Elastic constant C33 and elastic constant C11 of crystals of space group R3m

For 10 crystals of space group R3m, we calculated the elastic constant C33 and elastic constant C11 with PET-OMAD-S in UPET, and the results are gathered in the table below. Unlike the other columns, the mean atomic mass needs no calculation of the crystal. The formula fixes it.

<table>
<tr><th>crystal</th><th>C33 (GPa)</th><th>C11 (GPa)</th><th>mean atomic mass (u)</th></tr>
<tr><td>Ga3In2As2P3</td><td>134.6</td><td>115.52</td><td>68.2</td></tr>
<tr><td>AlIn4Sb2As3</td><td>92.3</td><td>85.29</td><td>95.5</td></tr>
<tr><td>Li4Au2GePb</td><td>108.2</td><td>109.37</td><td>87.7</td></tr>
<tr><td>TiCdSb2</td><td>67.5</td><td>73.94</td><td>100.9</td></tr>
<tr><td>ZrHf2Nb2N5</td><td>388.6</td><td>436.23</td><td>70.4</td></tr>
<tr><td>In3BP4</td><td>166.8</td><td>100.27</td><td>59.9</td></tr>
<tr><td>HfTi3CN3</td><td>435.8</td><td>453.38</td><td>47.0</td></tr>
<tr><td>Mg2Zn3TeS4</td><td>115.0</td><td>90.46</td><td>50.1</td></tr>
<tr><td>MgRuAs2</td><td>52.3</td><td>54.24</td><td>68.8</td></tr>
<tr><td>Cd2TeSe</td><td>73.3</td><td>67.21</td><td>107.8</td></tr>
</table>

There is a general tendency for the elastic constant C11 to be higher in crystals whose elastic constant C33 is higher. An exception appears with In3BP4 and Ga3In2As2P3. The elastic constant C11 of In3BP4 is lower (100.27 GPa, against 115.52 GPa for Ga3In2As2P3), even though In3BP4 has the higher elastic constant C33 (166.8 GPa, against 134.6 GPa). The elastic constant C11 ranges from 54.24 GPa for MgRuAs2 up to 453.38 GPa for HfTi3CN3.